Table lists 6 crystals of space group P2_1 that contain nitrogen with lattice parameter c, volume per atom and lattice parameter b, calculated with PET-OMat-S in UPET.

```
crystal     c (Å)  volume per atom (Å³)  b (Å)
Zn2SiGeN4  6.4079                 11.14   5.15
HfNbNO3    5.3427                 11.51   5.13
Al2GaPN2   5.8598                 13.63   5.47
ZrHfTi2N2  6.3507                 14.18   5.15
Al2GaAsN2  5.9495                 14.18   5.53
Al2GaSbN2  6.1909                 15.29   5.59
```

In most rows a larger lattice parameter b goes with a larger volume per atom. Al2GaPN2 vs ZrHfTi2N2: the lattice parameter b of Al2GaPN2 is larger (5.47 Å vs 5.15 Å), its volume per atom smaller (13.63 Å³ vs 14.18 Å³). Contrary to the trend. Mean volume per atom: 14.37 Å³ for the 3 crystals that contain gallium, 12.28 Å³ for the others.